The table below lists formation energy and mean nearest-neighbour distance for 17 crystals of space group P3m1, all calculated with rev-vdW-DF2 in VASP 6.6.1.

\begin{tabular}{lrr}
\hline
crystal & formation energy (eV/atom) & mean nearest-neighbour distance (Å) \\
\hline
WSnSe4 & -0.209 & 2.6408 \\
Zr2Si3GeC4 & -0.104 & 2.0381 \\
TaGe2SbTe5 & -0.044 & 2.8342 \\
CuGe2SnTe5 & -0.073 & 2.8566 \\
TaPt2Te3Se3 & -0.374 & 2.6331 \\
Nb2W2Te3Se5 & -0.512 & 2.6263 \\
TaSi3C4 & -0.084 & 1.9242 \\
HgSbAs & 0.047 & 2.8653 \\
Re4Te6SeS & 0.133 & 2.6277 \\
Mo4Te3Se5 & -0.498 & 2.5930 \\
Zr2TeS3 & -1.337 & 2.6374 \\
TiSnSe2S2 & -0.829 & 2.5666 \\
TiMoSnSe6 & -0.575 & 2.6137 \\
CdGe2SnO5 & -1.089 & 2.1151 \\
Nb4TeS7 & -1.086 & 2.5006 \\
ZrPt3Te3Se5 & -0.598 & 2.6427 \\
Zr2Te2SeS & -1.214 & 2.7201 \\
\hline
\end{tabular}

The highest formation energy in the table belongs to Re4Te6SeS (0.133 eV/atom), the lowest to Zr2TeS3 (-1.337 eV/atom). Sorting the table by mean nearest-neighbour distance does not bring the formation energy into any clear order. Re4Te6SeS and ZrPt3Te3Se5 have nearly the same mean nearest-neighbour distance (2.6277 Å and 2.6427 Å), but clearly different formation energies: 0.133 eV/atom against -0.598 eV/atom. Whether all of these crystals can be made is not something these calculations show. A few of them exist only on paper.